# The band gaps of crystals of space group C2/c that contain oxygen from calculation

For 11 crystals of space group C2/c that contain oxygen, the table gives the band gaps as calculated with PBE in GPAW. Before the calculations, each structure was relaxed with PBEsol. Mean atomic masses are taken from the formulas, not from the calculations.

```
crystal	mean atomic mass (u)	band gap (eV)
LiTaGeO5	42.56	3.9
InCuW2O8	56.17	0.7
KNaTiO3	26.33	3.7
Cu2GeO2	46.34	1.0
Al2O3	20.39	4.7
YNbO4	40.97	3.6
SbO2	51.25	2.2
Si2SnO6	30.10	3.3
Li2ZrO3	25.52	3.9
Li2TiO3	18.29	2.5
In2O3	55.53	1.3
```

- The band gap ranges from 0.7 eV for InCuW2O8 to 4.7 eV for Al2O3.
- As a tendency, a lower mean atomic mass is found together with a larger band gap.
- Compared with Li2TiO3, LiTaGeO5 has the larger band gap (3.9 eV against 2.5 eV), yet its mean atomic mass is higher, at 42.56 u against 18.29 u.